For 9 tin-doped crystals, the distance to the site's neighbours and change in volume per atom were calculated with PBEsol using VASP, and the results are given below.

| crystal | crystal structure | defect | mean distance to neighbours (Å) | change in volume (%) |
|---|---|---|---|---|
| AlInCO | P3m1 | Sn-doped, cell of 36 atoms | 2.1054 | 0.215 |
| Al4As3P | R3m | Sn-doped, +3% biaxial strain in the (0001) plane, cell of 32 atoms | 2.6202 | 0.173 |
| AlIn2SbAs2 | Imm2 | Sn-doped, cell of 30 atoms | 2.6673 | 0.791 |
| GaInSb2 | R3m | Sn-doped, −1.5% biaxial strain in the (0001) plane, cell of 28 atoms | 2.8509 | 1.153 |
| InSb | wurtzite | Sn-doped, cell of 36 atoms | 2.8671 | 0.636 |
| Al2Cu | P-3m1 | Sn-doped, +2% biaxial strain in the (0001) plane, cell of 27 atoms | 2.8687 | 0.337 |
| GaInTe2 | I4/mcm | Sn-doped, cell of 32 atoms | 2.8875 | 1.070 |
| Al7Ga | Cmmm | Sn-doped, cell of 32 atoms | 2.9486 | 1.899 |
| MgAl3 | Cmmm | Sn-doped, cell of 32 atoms | 2.9632 | 0.848 |

The distance to the site's neighbours ranges from 2.1054 Å for Sn-doped AlInCO to 2.9632 Å for Sn-doped MgAl3. The change in volume per atom generally follows the distance to the site's neighbours: a larger distance to the site's neighbours mostly comes with a larger change in volume per atom.

Compare Sn-doped Al2Cu and Sn-doped AlIn2SbAs2: the distance to the site's neighbours is 2.8687 Å for Sn-doped Al2Cu and 2.6673 Å for Sn-doped AlIn2SbAs2, yet the change in volume per atom of Sn-doped Al2Cu, 0.337 %, is smaller than that of Sn-doped AlIn2SbAs2, 0.791 %. Likewise, Sn-doped MgAl3 has a larger distance to the site's neighbours than Sn-doped GaInSb2, with 2.9632 Å against 2.8509 Å, and yet the change in volume per atom of Sn-doped MgAl3, at 0.848 %, is smaller than the value of 1.153 % for Sn-doped GaInSb2.